Below you'll find shear modulus and elastic constant C13 for 10 crystals of space group P4mm. These are calculated values (PET-OMat-S, run in UPET). The mean atomic mass column comes straight from the formula, not from the calculations.

\begin{tabular}{lrrr}
\hline
crystal & mean atomic mass (u) & shear modulus (GPa) & C13 (GPa) \\
\hline
Rb2Mg2BiSb & 91.71 & 12 & 10.6 \\
NbGaRhRu & 91.65 & 56 & 189.4 \\
Gd2AlCo2As & 89.05 & 33 & 46.2 \\
Ni2Pt2Si3Ge & 83.05 & 49 & 127.9 \\
Mn4CoNi2Pt & 73.89 & 58 & 151.3 \\
Mn2Al2GaPb & 73.46 & 44 & 34.1 \\
Nb2Cr2CN & 52.64 & 136 & 145.1 \\
NaLiCu2Se2 & 52.49 & 16 & 23.5 \\
Mg2Fe3Co3C2 & 41.70 & 96 & 66.3 \\
NbRuMo2O10 & 38.99 & 52 & 56.2 \\
\hline
\end{tabular}

Going up in shear modulus, the elastic constant C13 mostly goes up as well: a higher shear modulus tends to come with a higher elastic constant C13. Nb2Cr2CN and NbGaRhRu go against it. The shear modulus of Nb2Cr2CN is higher than that of NbGaRhRu (136 GPa and 56 GPa), but the elastic constant C13 of Nb2Cr2CN is lower: 145.1 GPa compared with 189.4 GPa. The 3 crystals that contain niobium have a mean elastic constant C13 of 130.2 GPa. The rest come to 65.7 GPa.